The table lists the mean nearest-neighbour distance, formation energy and band gap of 15 crystals of space group P-4m2, calculated with PBE+D3(BJ) in Quantum ESPRESSO 7.5.

\begin{tabular}{lrrr}
\hline
crystal & mean nearest-neighbour distance (Å) & formation energy (eV/atom) & band gap (eV) \\
\hline
KNaHgTe2 & 3.08 & -0.41 & 0.0 \\
Bi2SI2O & 2.87 & -0.74 & 1.2 \\
HgCdTe2 & 2.83 & -0.20 & 0.0 \\
InCuTe2 & 2.80 & -0.05 & 0.0 \\
MgCdTe2 & 2.79 & -0.57 & 1.5 \\
Bi2SCl2O & 2.77 & -0.89 & 1.2 \\
HgIBr & 2.75 & -0.60 & 0.9 \\
Cd2TeSe & 2.70 & -0.43 & 0.5 \\
ZnCdTe2 & 2.69 & -0.34 & 0.9 \\
CuAgBr2 & 2.65 & -0.29 & 0.7 \\
CuAgCl2 & 2.54 & -0.29 & 0.5 \\
CdCl2 & 2.50 & -1.14 & 2.9 \\
MgHgCl4 & 2.45 & -1.27 & 2.4 \\
In2PN & 2.30 & 0.04 & 0.0 \\
Al2PN & 2.06 & -0.75 & 0.0 \\
\hline
\end{tabular}

We find no clear link between the formation energy and the mean nearest-neighbour distance in this set. The formation energy is almost equal for Bi2SI2O (-0.74 eV/atom) and Al2PN (-0.75 eV/atom), whereas the mean nearest-neighbour distance is 2.87 Å and 2.06 Å, respectively. KNaHgTe2 shows the largest mean nearest-neighbour distance, 3.08 Å. At the other end, Al2PN has the smallest mean nearest-neighbour distance, 2.06 Å.